In the table, 15 calcium-doped crystals are given with their maximum gap near the Fermi level and substitution energy, which were obtained from r2SCAN calculations in VASP.

```
crystal    crystal structure                      defect  max. gap near the Fermi level (eV)  substitution energy (eV)
ZrO2                  P2_1/c  Ca-doped, cell of 24 atoms                                3.41                      6.90
LaNbO4                  C2/c  Ca-doped, cell of 24 atoms                                4.12                      4.39
LaAlO3                  R-3c  Ca-doped, cell of 40 atoms                                4.44                      3.86
ScN                rock salt  Ca-doped, cell of 54 atoms                                0.41                      3.64
GaN                 wurtzite  Ca-doped, cell of 36 atoms                                2.10                      1.99
KHF2                  I4/mcm  Ca-doped, cell of 32 atoms                                7.58                      1.18
Ba2ZrHfO6             P4/mmm  Ca-doped, cell of 30 atoms                                3.97                      0.83
BaWO4                 I4_1/a  Ca-doped, cell of 24 atoms                                4.91                      0.60
Sr2GeS4               P2_1/m  Ca-doped, cell of 28 atoms                                2.78                      0.53
Sr3V2O8                 R-3m  Ca-doped, cell of 52 atoms                                4.07                      0.40
Sr2ZrTiO6               I4/m  Ca-doped, cell of 30 atoms                                3.16                      0.31
BaH2                    Pnma  Ca-doped, cell of 24 atoms                                3.10                      0.27
Na2TaO3                 C2/m  Ca-doped, cell of 36 atoms                                2.55                     -0.21
MgCdC2O6                 R-3  Ca-doped, cell of 40 atoms                                4.23                     -0.56
MgSe             zinc blende  Ca-doped, cell of 54 atoms                                3.30                     -0.80
```

Among the listed crystals, the maximum gap near the Fermi level is largest for Ca-doped KHF2, at 7.58 eV, and smallest for Ca-doped ScN, at 0.41 eV. Between substitution energy and maximum gap near the Fermi level, no clear connection can be made out for these crystals.

All defects are taken as neutral. Their energies are given for atoms exchanged with the pure elements.